Gap between filled and empty levels and defect formation energy in a set of germanium interstitials in crystals that contain germanium

All 9 germanium interstitials in crystals that contain germanium in the table were run with r2SCAN in GPAW 26.7.0, and the columns give gap between filled and empty levels and defect formation energy.

| crystal | crystal structure | defect | gap between filled and empty levels (eV) | defect formation energy (eV) |
|---|---|---|---|---|
| SiGe3O8 | C2 | Ge interstitial, cell of 25 atoms | 2.904 | 2.10 |
| Ba2ZnGe2O7 | P-42_1m | Ge interstitial, cell of 25 atoms | 2.473 | 3.48 |
| MgGeN2 | R3m | Ge interstitial, cell of 29 atoms | 1.409 | 4.27 |
| Si3Ge3N8 | P31c | Ge interstitial, cell of 29 atoms | 1.280 | 4.87 |
| SiGe | zinc blende | Ge interstitial, cell of 33 atoms | 0.400 | 4.09 |
| Si5Ge | Imm2 | Ge interstitial, cell of 31 atoms | 0.000 | 4.47 |
| Mg8SiGe3 | Pm-3m | Ge interstitial, cell of 25 atoms | 0.000 | 2.28 |
| Si5Ge3 | Amm2 | Ge interstitial, cell of 33 atoms | 0.000 | 4.29 |
| Si4Ge5Sn2C | Cm | Ge interstitial, cell of 25 atoms | 0.000 | 3.17 |

Comparing defect formation energy with gap between filled and empty levels across the table, I don't see a clear pattern. All defects here are neutral, with energies given for atoms exchanged with the pure elements.